Results for crystals that contain selenium: band gaps

Listed below are 6 crystals that contain selenium with their band gaps, as obtained from PBE+D3(BJ) calculations in CP2K. The column for the mean atomic mass is derived from the chemical formula of each crystal. Band gaps calculated with PBE+D3(BJ) are usually smaller than measured ones.

```
crystal     structure  mean atomic mass (u)  band gap (eV)
CuBiTeSe          R3m                   120            0.2
InSb3Te5Se         Pm                   120            0.0
Sn3Te2Se4       P-3m1                   103            0.0
In2CdSe4        P-42m                    94            0.9
In2SeS           P3m1                    85            0.5
Al2In2Se3S       P3m1                    69            1.0
```

The mean atomic mass and the band gap largely run in opposite directions: the larger the band gap, the lower the mean atomic mass in most cases. An exception to this tendency is CuBiTeSe: its band gap is larger than that of Sn3Te2Se4 (0.2 eV against 0.0 eV), yet its mean atomic mass is higher (120 u against 103 u).